9 crystals of space group Imm2 are listed below with their formation energy, density, band gap and mean nearest-neighbour distance. All values were calculated with revTPSS in VASP 6.6.1. Calculations of this kind say nothing about synthesis. Some of the crystals listed exist only on paper.

```
crystal      formation energy (eV/atom)  density (g/cm³)  band gap (eV)  mean nearest-neighbour distance (Å)
Al3Ga2As3P2                      -0.428            3.844          1.425                                 2.42
Zn3TeSeS                         -0.539            5.250          1.341                                 2.43
Zn2Hg2SnS5                       -0.344            5.729          0.731                                 2.44
Zn2Hg2PbS5                       -0.361            6.123          1.062                                 2.45
GaIn2SbAs2                       -0.153            5.532          0.000                                 2.56
AlIn2SbAs2                       -0.179            5.106          0.339                                 2.56
VMo3Si4Ge4                       -0.457            7.372          0.000                                 2.61
Cd3TeSeS                         -0.470            5.344          0.682                                 2.65
Hg3TeSeS                         -0.096            7.601          0.000                                 2.68
```

Where the mean nearest-neighbour distance is larger, the band gap is usually smaller. One case against the trend: for Cd3TeSeS the mean nearest-neighbour distance is 2.65 Å and the band gap is 0.682 eV, for GaIn2SbAs2 the mean nearest-neighbour distance is 2.56 Å and the band gap is 0.000 eV. The larger mean nearest-neighbour distance here comes with the larger band gap. Down the group, in the series Zn3TeSeS 1.341 eV, Cd3TeSeS 0.682 eV, Hg3TeSeS 0.000 eV, the band gap decreases step by step.